We begin with a table of 8 films that contain sulfur. It shows the work function and density of states near the Fermi level of each crystal, calculated in CP2K with LDA. These calculations start from crystal structures that had been relaxed with r2SCAN.

```
crystal         crystal structure    film  work function (eV)  DOS within 0.2 eV of the Fermi level (states/eV per atom)
ZrS(10-10)              NiAs type   8.7 Å                3.88                                                       0.95
TlNi2S2(101)               I4/mmm   3.6 Å                4.71                                                       0.66
NiSbS(001)                  P2_13  11.7 Å                4.83                                                       0.48
ZnAsS(010)                   Pnma   5.5 Å                4.91                                                       0.36
CuAsS(001)                   Pnma   8.0 Å                4.95                                                       0.54
YTi2S4I(101)               P4/mmm  12.4 Å                4.99                                                       0.55
Cd5Se4S(100)                 Immm   7.9 Å                5.23                                                       0.07
Cd3SeS2(11-20)              P-3m1   5.8 Å                5.24                                                       0.42
```

Among these crystals, the work function is largest for Cd3SeS2(11-20) and smallest for ZrS(10-10), with values of 5.24 eV and 3.88 eV respectively. When we compare work function and density of states near the Fermi level, we find that they tend to move in opposite directions: a larger work function mostly goes with a lower density of states near the Fermi level. The tendency does not hold for every pair. Compare YTi2S4I(101) and NiSbS(001): YTi2S4I(101) has the larger work function (4.99 eV against 4.83 eV), while its density of states near the Fermi level is higher (0.55 states/eV per atom against 0.48 states/eV per atom).